# Crystals of space group Cm: effective hole mass and band gap

Calculation setup: optB88-vdW, code VASP 6.6.1. The table gives effective hole mass and band gap for 8 crystals of space group Cm. Geometries come from an earlier relaxation with PBE+D3(BJ). Calculations of this kind don't show whether all of these crystals can be made. Some of them exist only on paper.

```
crystal    hole mass (mₑ)  band gap (eV)
AlInS3                0.8          1.025
W2MoSe3S3             0.8          0.855
WMo2Se3S3             0.8          0.754
Mo3Se5S               0.9          0.727
Mo2TeS3               0.9          0.623
AlCuI3Br              0.9          0.604
ZrHfSeS3              0.6          0.598
ScCuI3Br              0.8          0.436
```

Of all entries, AlInS3 has the largest band gap, at 1.025 eV. ScCuI3Br has the smallest, at 0.436 eV. Knowing the band gap of a crystal here tells you little about its effective hole mass.